# Table of density of states near the Fermi level and volume per atom for crystals that contain carbon

VASP was used to calculate density of states near the Fermi level and volume per atom at the r2SCAN level for 7 crystals that contain carbon, and the table reports the values obtained.

```
crystal,DOS within 0.2 eV of the Fermi level (states/eV per atom),volume per atom (Å³)
NbWSiC (R3m),0.746,13.64
TaNbCN (P4/mmm),0.388,10.94
TaC (zinc blende),0.319,13.98
Zr2PC (P4/mmm),0.304,15.89
Zr5Al2C3 (R-3m),0.276,16.56
GePb2C (P-4m2),0.270,25.30
Sn7C (Amm2),0.260,29.96
```

Crystals with a larger volume per atom mostly have a lower density of states near the Fermi level. Compare NbWSiC (volume per atom 13.64 Å³, density of states near the Fermi level 0.746 states/eV per atom) with TaNbCN (volume per atom 10.94 Å³, density of states near the Fermi level 0.388 states/eV per atom). Here the crystal with the larger volume per atom has the higher density of states near the Fermi level. The largest volume per atom in the table belongs to Sn7C (29.96 Å³), the smallest to TaNbCN (10.94 Å³).